# Crystals that contain cobalt: mean nearest-neighbour distance, density and formation energy

Each of the 8 crystals that contain cobalt in the table was calculated with LDA in SIESTA, and the columns give the mean nearest-neighbour distance, density and formation energy that came out.

```
crystal     structure  mean nearest-neighbour distance (Å)  density (g/cm³)  formation energy (eV/atom)
Al5Co            R-3c                               2.6463              3.9                     -0.0978
CoSi2        fluorite                               2.2881              5.2                     -0.6123
Co3RuSi8         Pmmm                               2.3027              5.4                     -0.5114
Al2CoCu          Cmme                               2.4538              6.2                     -0.4620
MnZn3Be3Co      P-4m2                               2.3713              6.9                     -0.0382
Co5CuSn6        P-3m1                               2.5189              9.1                     -0.0153
Co5Rh            C2/m                               2.4103             10.3                      0.0684
CoPtSiGe       Pmn2_1                               2.3618             10.8                     -0.4869
```

Among these crystals, CoSi2 has the lowest formation energy, -0.6123 eV/atom, while Co5Rh has the highest formation energy, 0.0684 eV/atom. If you compare two crystals from the table, the one with the larger mean nearest-neighbour distance usually also has the higher formation energy.

Compare Al5Co with Co5Rh. Although Al5Co has a larger mean nearest-neighbour distance (2.6463 Å versus 2.4103 Å), its formation energy is lower (-0.0978 eV/atom versus 0.0684 eV/atom). With nearly equal mean nearest-neighbour distance (2.3713 Å and 2.3618 Å), MnZn3Be3Co and CoPtSiGe still end up with quite different values of the formation energy, -0.0382 eV/atom and -0.4869 eV/atom.

LDA usually gives volumes slightly smaller than measured, and so densities that are slightly too high.